The table below lists the mean nearest-neighbour distance, density and formation energy of 9 crystals of two elements, calculated with r2SCAN in the unnamed plane-wave code. The mean atomic mass follows from the formula of each crystal, so it is not a calculated result.

<table>
<tr><th>crystal</th><th>mean nearest-neighbour distance (Å)</th><th>mean atomic mass (u)</th><th>density (g/cm³)</th><th>formation energy (eV/atom)</th></tr>
<tr><td>La3Pb7 (Cmmm)</td><td>3.36</td><td>186.71</td><td>10.05</td><td>−0.6351</td></tr>
<tr><td>Pt9Mo (P-6m2)</td><td>2.74</td><td>185.17</td><td>20.00</td><td>−0.0315</td></tr>
<tr><td>Cu2Au (CdI2 type)</td><td>2.56</td><td>108.02</td><td>12.93</td><td>0.0624</td></tr>
<tr><td>Nb2Mo3 (R-3m)</td><td>2.75</td><td>94.73</td><td>9.53</td><td>−0.1192</td></tr>
<tr><td>Ga4Ag3 (Amm2)</td><td>2.74</td><td>86.07</td><td>8.08</td><td>0.1026</td></tr>
<tr><td>LaGa6 (Pm-3m)</td><td>2.55</td><td>79.61</td><td>4.70</td><td>0.1836</td></tr>
<tr><td>NbC (P6_3mc)</td><td>2.08</td><td>52.46</td><td>6.19</td><td>−0.1571</td></tr>
<tr><td>Ni3C (P6_322)</td><td>1.87</td><td>47.02</td><td>8.18</td><td>0.0494</td></tr>
<tr><td>LaAl6 (Pm-3m)</td><td>2.68</td><td>42.97</td><td>2.28</td><td>0.4816</td></tr>
</table>

With 3.36 Å, the mean nearest-neighbour distance of La3Pb7 is the largest in this table. The mean nearest-neighbour distance of Ni3C, 1.87 Å, is the smallest. On the whole, the mean nearest-neighbour distance rises with the mean atomic mass: where the mean atomic mass is higher, the mean nearest-neighbour distance is mostly larger too. Not every pair fits. Take Cu2Au (mean atomic mass 108.02 u, mean nearest-neighbour distance 2.56 Å) and Ga4Ag3 (mean atomic mass 86.07 u, mean nearest-neighbour distance 2.74 Å): Cu2Au has the higher mean atomic mass, yet its mean nearest-neighbour distance is smaller. Likewise, LaGa6 has a higher mean atomic mass than LaAl6 (79.61 u and 42.97 u), although the mean nearest-neighbour distance of LaGa6, 2.55 Å, is smaller than the 2.68 Å found for LaAl6.